Band gaps of crystals of four elements

Band gaps were calculated for 15 crystals of four elements with MS2 in GPAW and are collected below. Geometry from a prior relaxation with PBE. Mean atomic mass is not a calculated result. It follows from the formula.

| crystal | mean atomic mass (u) | band gap (eV) |
|---|---|---|
| SnPbSeS (P4/mmm) | 109.24 | 0.0 |
| Al2GaBN4 (I-4) | 23.82 | 3.4 |
| ZnCdSeS (Pmm2) | 72.21 | 1.2 |
| Sc2GaInO6 (P-6m2) | 37.04 | 2.5 |
| Al4GaAs2P3 (Imm2) | 42.04 | 1.8 |
| Al4Sb2AsP (Pm) | 57.17 | 1.0 |
| ZrTi2Pb3O9 (P4mm) | 63.50 | 2.1 |
| MgZn2CdO4 (Pm) | 41.43 | 0.8 |
| Mg3TeSeS (P3m1) | 51.92 | 2.0 |
| KAuSeO6 (P312) | 45.67 | 1.9 |
| CdSnSeS (P4/mmm) | 85.54 | 0.0 |
| Sc2AlBN4 (Cm) | 22.97 | 2.4 |
| Ba2ZrSnO6 (P4/mmm) | 58.06 | 2.3 |
| AlCo4CuSe8 (F-43m) | 68.43 | 0.8 |
| GaInAsP (Pmm2) | 72.61 | 0.5 |

Mean band gap: 0.7 eV for the 3 crystals that contain cadmium, 1.7 eV for the others. Crystals with a higher mean atomic mass mostly have a smaller band gap. Counterexample: mean atomic mass of ZrTi2Pb3O9 is higher than that of MgZn2CdO4 (63.50 u, 41.43 u), yet the band gap of ZrTi2Pb3O9 is larger (2.1 eV, 0.8 eV). Ba2ZrSnO6 and Al4GaAs2P3 also go against the trend: Ba2ZrSnO6 has the higher mean atomic mass (58.06 u vs. 42.04 u), but its band gap is larger (2.3 eV vs. 1.8 eV).

Caveat: some of these crystals exist only on paper, and calculations of this kind do not show which of them can be made.